The table lists the volume per atom and lattice parameter c of 9 crystals of space group P2/m that contain iodine, calculated with MACE-MPA-0+D3(BJ) in MACE 0.3.16.

```
crystal    volume per atom (Å³)  c (Å)
CdPbI4                     38.5  7.782
CuSbI4                     34.2  7.338
InAgI4                     34.0  7.324
MgZnI4                     32.5  7.108
MnPbI2Cl2                  32.3  7.407
InAgI2Br2                  31.5  7.068
LiInI2Br2                  30.3  6.900
GaCuI4                     30.3  6.970
InCuI2Br2                  29.6  6.732
```

Among these crystals, the lattice parameter c is largest for CdPbI4 (7.782 Å) and smallest for InCuI2Br2 (6.732 Å). Crystals with a larger volume per atom tend to have a larger lattice parameter c as well. InAgI4 is an exception: its volume per atom is larger than that of MnPbI2Cl2 (34.0 Å³ against 32.3 Å³), yet its lattice parameter c is smaller (7.324 Å against 7.407 Å).